## Data: Debye temperature, longitudinal speed of sound and Poisson's ratio of crystals of three elements

The following 19 crystals of three elements are listed with their Debye temperature, longitudinal speed of sound and Poisson's ratio, as calculated in SevenNet with SevenNet-0.

```
crystal   structure  elastic Debye temperature (K)  longitudinal speed of sound (km/s)  Poisson's ratio
Sc3GaN4      P4/mmm                         750.58                               8.946             0.27
Sc4GaN5        Immm                         723.64                               8.659             0.27
GePb3Se4     P4/mmm                         192.18                               3.185             0.28
LiGaS2        I-42d                         322.10                               4.790             0.28
Sn2TeSe        R-3m                         184.08                               3.175             0.29
Ti5NbN6       P-3m1                         711.84                               8.715             0.31
HfGeO4           Pc                         476.81                               6.011             0.31
Ga2AsP        P-4m2                         301.39                               4.839             0.31
Nb2SnO6       P-3m1                         459.23                               6.033             0.31
Al3AsP2        P3m1                         424.02                               6.832             0.32
Ba3Ru2O7     I4/mmm                         325.31                               4.730             0.33
Co3NiPd4       R-3m                         334.80                               4.865             0.34
InFeO3          R32                         449.49                               6.306             0.34
Sc2SiGe        Amm2                         330.27                               5.688             0.37
Ta6CN2        P-31m                         321.43                               5.017             0.37
CoNi2Pt        P2/m                         339.36                               5.128             0.37
LiRuN        P6_3mc                         220.23                               3.435             0.38
HfVIr6        Fm-3m                         267.88                               4.514             0.38
TaRhIr2      P4/mmm                         251.10                               4.597             0.40
```

Of the crystals listed, Sc3GaN4 has the highest Debye temperature and Sn2TeSe the lowest. As a tendency, Debye temperature is higher in crystals whose longitudinal speed of sound is higher. One exception: Al3AsP2, with longitudinal speed of sound 6.832 km/s, has a Debye temperature of 424.02 K, while HfGeO4, with longitudinal speed of sound 6.011 km/s, has 476.81 K. So Al3AsP2 has the higher longitudinal speed of sound but its Debye temperature is lower. Likewise, Ga2AsP has a higher longitudinal speed of sound than Ba3Ru2O7 (4.839 km/s against 4.730 km/s) and still a lower Debye temperature (301.39 K against 325.31 K). Mean Debye temperature: 601.50 K for the 3 crystals that contain scandium, 348.83 K for the rest.